Calculated with r2SCAN+rVV10 in the unnamed plane-wave code, the ionisation energy, surface energy and band gap of 16 films that contain phosphorus are collected in the table below.

| crystal | crystal structure | film | ionisation energy (eV) | surface energy (J/m²) | band gap (eV) |
|---|---|---|---|---|---|
| BP(110) | zinc blende | 20.9 Å | 5.69 | 2.33 | 0.58 |
| CoP2(010) | P2_1/c | 5.5 Å | 5.41 | 1.91 | 0.47 |
| YPO4(110) | I4_1/amd | 12.2 Å | 7.67 | 1.24 | 5.44 |
| LaZnPO(100) | P4/nmm | 6.0 Å | 3.89 | 1.24 | 0.85 |
| SrCaCu2P2(11-20) | P-3m1 | 4.0 Å | 3.52 | 1.20 | 1.01 |
| AlGa3PN3(010) | Cm | 6.7 Å | 5.57 | 1.11 | 2.00 |
| Ca4P2O(100) | I4/mmm | 9.0 Å | 3.06 | 1.04 | 1.02 |
| AlP(10-10) | wurtzite | 10.0 Å | 5.93 | 1.03 | 2.14 |
| AlGaIn3P5(010) | Cm | 6.0 Å | 5.59 | 0.97 | 0.88 |
| HgP4(010) | P2_1/c | 7.8 Å | 5.07 | 0.88 | 0.61 |
| Al4SbAsP2(11-20) | R3m | 4.0 Å | 5.90 | 0.73 | 2.25 |
| Ga3As2P(100) | I-4m2 | 4.0 Å | 5.46 | 0.73 | 1.85 |
| In6SbAs2P3(10-10) | P31m | 6.4 Å | 5.40 | 0.69 | 1.15 |
| Li3PS4(100) | I-42m | 5.5 Å | 5.97 | 0.60 | 3.09 |
| Al3GaP2N2(11-20) | P3m1 | 3.5 Å | 6.05 | 0.59 | 3.03 |
| Al2PN(11-20) | P3m1 | 10.5 Å | 5.18 | 0.41 | 1.36 |

- Where the ionisation energy is higher, the band gap is usually larger too.
- Compare BP(110) and Al2PN(11-20). Although the ionisation energy of BP(110) is higher (5.69 eV against 5.18 eV), its band gap (0.58 eV) is smaller than the 1.36 eV of Al2PN(11-20).
- Also at odds with the tendency are CoP2(010) and Ca4P2O(100). With 5.41 eV against 3.06 eV, CoP2(010) has the higher ionisation energy, while its band gap is smaller (0.47 eV compared with 1.02 eV for Ca4P2O(100)).
- At 7.67 eV, the ionisation energy of YPO4(110) is the highest in the set. That of Ca4P2O(100), 3.06 eV, is the lowest.